Calculated surface energy, ionisation energy, electron affinity and mean nearest-neighbour distance of films that contain strontium

Calculated values of surface energy, ionisation energy, electron affinity and mean nearest-neighbour distance are reported here for 7 films that contain strontium. All calculations used PBEsol as implemented in VASP.

<table>
<tr><th>crystal</th><th>crystal structure</th><th>film</th><th>surface energy (J/m²)</th><th>ionisation energy (eV)</th><th>electron affinity (eV)</th><th>mean nearest-neighbour distance (Å)</th></tr>
<tr><td>K5Sr2Bi3(100)</td><td>I4/mmm</td><td>11.5 Å</td><td>0.33</td><td>2.694</td><td>2.611</td><td>3.478</td></tr>
<tr><td>SrZn2Sb2(11-20)</td><td>P-3m1</td><td>4.5 Å</td><td>0.47</td><td>4.273</td><td>3.075</td><td>2.756</td></tr>
<tr><td>Sr2N(11-20)</td><td>R-3m</td><td>7.6 Å</td><td>0.58</td><td>2.188</td><td>2.062</td><td>2.366</td></tr>
<tr><td>Sr2Si(110)</td><td>Pnma</td><td>8.6 Å</td><td>0.65</td><td>2.516</td><td>2.495</td><td>3.077</td></tr>
<tr><td>BaSrHf2O6(100)</td><td>I-42m</td><td>5.8 Å</td><td>1.13</td><td>4.970</td><td>1.400</td><td>2.091</td></tr>
<tr><td>SrCaO2(11-20)</td><td>P-6m2</td><td>5.1 Å</td><td>1.22</td><td>2.462</td><td>1.562</td><td>2.238</td></tr>
<tr><td>SrHfO3(100)</td><td>Pnma</td><td>5.8 Å</td><td>1.24</td><td>4.966</td><td>1.745</td><td>2.068</td></tr>
</table>

Of all entries, SrHfO3(100) shows the highest surface energy (1.24 J/m²) and K5Sr2Bi3(100) the lowest (0.33 J/m²). Crystals with a larger mean nearest-neighbour distance tend to have a lower surface energy.

Compared with SrZn2Sb2(11-20), Sr2Si(110) has a larger mean nearest-neighbour distance (3.077 Å against 2.756 Å) but a higher surface energy (0.65 J/m² against 0.47 J/m²), contrary to the tendency. Averaged over the 3 entries that contain oxygen, the surface energy is 1.20 J/m², compared with 0.51 J/m² for the rest.